# Calculated density, formation energy and volume per atom for crystals that contain hafnium

This table holds the density, formation energy and volume per atom of 17 crystals that contain hafnium. The numbers come from MACE-MPA-0 calculations run in MACE.

```
crystal      structure  density (g/cm³)  formation energy (eV/atom)  volume per atom (Å³)
HfTi3Si4        P2_1/m             5.86                     -0.7662                  15.4
HfNbSn2O6        Fm-3m             7.16                     -2.2665                  14.0
HfCo6Si6        P6/mmm             7.46                     -0.5612                  12.0
HfSiGe2O8         C2/m             6.72                     -2.4465                   9.9
HfTi3Se8          Cmmm             6.24                     -0.7843                  21.2
ZrHf6SnO16        Amm2             9.27                     -3.4030                  11.5
Hf2TiSnO8           Cm             6.64                     -3.0730                  13.6
HfTi2Nb3CN5         Cm             8.18                     -1.3141                  10.7
HfCr3N4          Pm-3m             8.33                     -0.7498                   9.7
Hf3GeO8           Pmmm             8.45                     -3.1631                  12.1
Hf2Co3Pt3B2       P4mm            14.14                     -0.5339                  13.4
ZrHfC2            Pmmn             9.45                     -0.9488                  12.9
Hf2Al3Cu            Cm             8.20                     -0.3999                  16.9
MgHfIn2O6        P-6m2             6.71                     -2.3299                  13.1
ZrHf2SiO8        P-4m2             7.61                     -3.1332                  11.0
Hf2SiGe           Pmmm            10.30                     -0.4471                  18.5
HfTiGe2O8          I-4             6.81                     -2.5577                  10.1
```

The density is highest for Hf2Co3Pt3B2 (14.14 g/cm³) and lowest for HfTi3Si4 (5.86 g/cm³). In this table, density and formation energy show no clear relation. 5 crystals in the table contain titanium. Their mean density is 6.75 g/cm³. For the others, the mean is 8.65 g/cm³. The density of HfCr3N4 is 8.33 g/cm³. That of Hf3GeO8 is 8.45 g/cm³, almost the same. Still, their formation energy values differ clearly: -0.7498 eV/atom and -3.1631 eV/atom.